Comparing films with (100) faces by work function and density of states near the Fermi level

Here are 10 films with (100) faces, each with its work function and density of states near the Fermi level as calculated using RPBE in Quantum ESPRESSO 7.5. Each structure had first been relaxed with PBEsol, a separate method from that used for the calculations themselves.

| crystal | crystal structure | film | work function (eV) | DOS within 0.2 eV of the Fermi level (states/eV per atom) |
|---|---|---|---|---|
| IrO2(100) | – | 11 Å, O at the surface | 5.9 | 0.803 |
| PtRuRe2Si2(100) | Pmn2_1 | 7.9 Å | 4.8 | 0.701 |
| Ir5Se2O8(100) | – | 11 Å, Se at the surface | 4.8 | 0.677 |
| Ir5S2O8(100) | – | 11 Å, S at the surface | 5.3 | 0.624 |
| Ti3Ir3Se2O10(100) | – | 10 Å, Se at the surface | 5.7 | 0.622 |
| TiIrO4(100) | – | 10 Å, O at the surface | 5.7 | 0.601 |
| RuO2(100) | – | 11 Å, O at the surface | 5.5 | 0.582 |
| WP2(100) | C2/m | 3.7 Å | 4.6 | 0.577 |
| Ru5S2O8(100) | – | 11 Å, S at the surface | 5.4 | 0.539 |
| Ru5Se2O8(100) | – | 11 Å, Se at the surface | 4.9 | 0.497 |

The work function and the density of states near the Fermi level show no clear relation to each other here. Averaged over the 5 crystals that contain iridium, the density of states near the Fermi level is 0.665 states/eV per atom. For the others, it is 0.579 states/eV per atom.